Calculated values of mean nearest-neighbour distance, minimum optical phonon frequency and maximum zone-centre phonon frequency without LO shift for 10 crystals that contain tantalum follow. Method: PET-OMAD-S. Program: UPET 0.3.1.

<table>
<tr><th>crystal</th><th>structure</th><th>mean nearest-neighbour distance (Å)</th><th>min. optical phonon at Γ (cm⁻¹)</th><th>max. phonon at Γ, no LO shift (cm⁻¹)</th></tr>
<tr><td>TaAg3</td><td>Cu3Au type</td><td>2.8844</td><td>89.6</td><td>166.97</td></tr>
<tr><td>Ta2AlW</td><td>P4_2/mmc</td><td>2.6129</td><td>86.5</td><td>317.06</td></tr>
<tr><td>TaAs</td><td>I4_1md</td><td>2.5964</td><td>121.1</td><td>263.70</td></tr>
<tr><td>TaNbAs2</td><td>Cm</td><td>2.5953</td><td>71.6</td><td>272.27</td></tr>
<tr><td>Ta2ReMoP4</td><td>Pmm2</td><td>2.4548</td><td>92.4</td><td>425.03</td></tr>
<tr><td>Ta3WS8</td><td>Cmmm</td><td>2.3941</td><td>-65.1</td><td>459.80</td></tr>
<tr><td>TaMo2SbN2</td><td>P4mm</td><td>2.2265</td><td>83.1</td><td>560.49</td></tr>
<tr><td>TaNbRuN3</td><td>Amm2</td><td>2.1547</td><td>-149.5</td><td>580.40</td></tr>
<tr><td>Ta2Pb3O8</td><td>C2</td><td>1.9953</td><td>29.1</td><td>818.52</td></tr>
<tr><td>Ta2NbBiO10</td><td>Pm</td><td>1.9194</td><td>-41.8</td><td>865.29</td></tr>
</table>

TaAg3 has the largest mean nearest-neighbour distance in the table (2.8844 Å), and Ta2NbBiO10 has the smallest mean nearest-neighbour distance (1.9194 Å). A larger mean nearest-neighbour distance mostly goes with a lower maximum zone-centre phonon frequency without LO shift in this table. Ta2AlW has a larger mean nearest-neighbour distance than TaAs (2.6129 Å against 2.5964 Å). Its maximum zone-centre phonon frequency without LO shift is nevertheless higher: 317.06 cm⁻¹ against 263.70 cm⁻¹. In the phonon table, a negative frequency stands for an imaginary one. Its presence means the structure is not stable in this form.